Below are volume per atom and band gap of 12 crystals of space group Pm-3m that contain selenium. All values were calculated with PBE in Quantum ESPRESSO 7.5. Measured band gaps are usually larger than those calculated with PBE.

| crystal | volume per atom (Å³) | band gap (eV) |
|---|---|---|
| Sr4Se3O | 28.442 | 1.900 |
| Pb4SeS3 | 27.882 | 0.421 |
| La4Se3S | 27.726 | 0.000 |
| Rb8SeS3 | 41.124 | 1.899 |
| K8SeS3 | 35.248 | 2.274 |
| Rb8Se3S | 43.380 | 1.812 |
| Pb4TeSe3 | 31.458 | 0.289 |
| Li8Se3O | 15.362 | 2.428 |
| Sn4Te3Se | 31.593 | 0.000 |
| Pb4Te3Se | 34.092 | 0.170 |
| Ba3SiSe | 45.944 | 0.000 |
| Sn4TeSe3 | 29.064 | 0.000 |

Ba3SiSe has the largest volume per atom in the table, 45.944 Å³, and Li8Se3O the smallest, 15.362 Å³. Here the band gap says little about the volume per atom.